Computed mean nearest-neighbour distance and density for crystals that contain tungsten

The table reports mean nearest-neighbour distance and density for 9 crystals that contain tungsten. These values were not measured but calculated, with WC in SIESTA. The column of mean atomic masses is given by the formula of each crystal rather than by the calculations.

```
crystal	mean nearest-neighbour distance (Å)	density (g/cm³)	mean atomic mass (u)
CoWP (Pnma)	2.243	12.6	91
HfWO5 (Pm)	1.897	7.7	63
CrW2MoC4 (Pmm2)	2.135	11.9	70
Ta3W2C5 (C2/m)	2.174	14.9	97
NbWO5 (Amm2)	1.918	6.2	51
FeWO4 (P2/c)	1.897	7.8	51
MnWO4 (P2/c)	1.897	7.4	50
WMoN (P2/m)	2.146	13.6	98
WO3 (Im-3)	1.907	6.9	58
```

Crystals with a larger mean nearest-neighbour distance tend to have a higher mean atomic mass as well. The tendency does not hold for NbWO5 and HfWO5. With a mean nearest-neighbour distance of 1.918 Å, NbWO5 exceeds HfWO5 (1.897 Å), but its mean atomic mass, 51 u, is lower than that of HfWO5, 63 u. Nearly matching mean nearest-neighbour distances (2.135 Å and 2.146 Å) are found for CrW2MoC4 and WMoN, yet their mean atomic masses of 70 u and 98 u are clearly distinct.